# Band gaps of crystals that contain bromine

We calculated the band gaps of 7 crystals that contain bromine with PBE+D3(BJ), using Quantum ESPRESSO 7.5. The results are shown in the table below. These calculations did not relax the structures themselves. The structures had already been relaxed with PBE. We should keep in mind that the mean atomic mass is not a calculated result. It is simply read off from the formula.

| crystal | structure | mean atomic mass (u) | band gap (eV) |
|---|---|---|---|
| Cu3I2Br | Imm2 | 87.4 | 0.838 |
| Rb2SrSnBr6 | P2_1/c | 85.7 | 1.746 |
| K3I2Br | P-3m1 | 75.2 | 3.788 |
| Na3I2Br | P-3m1 | 67.1 | 3.352 |
| Ag3I2Br | P-3m1 | 109.6 | 0.775 |
| CuHgSBr | Pmma | 94.0 | 0.438 |
| Cu3I2Br | Cm | 87.4 | 0.771 |

The band gap spans a range from 0.438 eV for CuHgSBr up to 3.788 eV for K3I2Br. These are the smallest and largest values in the table. Comparing any two crystals in the table, the one with the larger band gap will usually have the lower mean atomic mass. This is a general pattern rather than a rule without exceptions.

We can see an exception when we compare K3I2Br with Na3I2Br. K3I2Br has the larger band gap (3.788 eV against 3.352 eV), and yet its mean atomic mass of 75.2 u is higher than the 67.1 u of Na3I2Br. It is instructive to compare Ag3I2Br with Cu3I2Br (Cm). Their band gap is almost the same (0.775 eV and 0.771 eV), yet the mean atomic mass is 109.6 u for Ag3I2Br and 87.4 u for Cu3I2Br (Cm).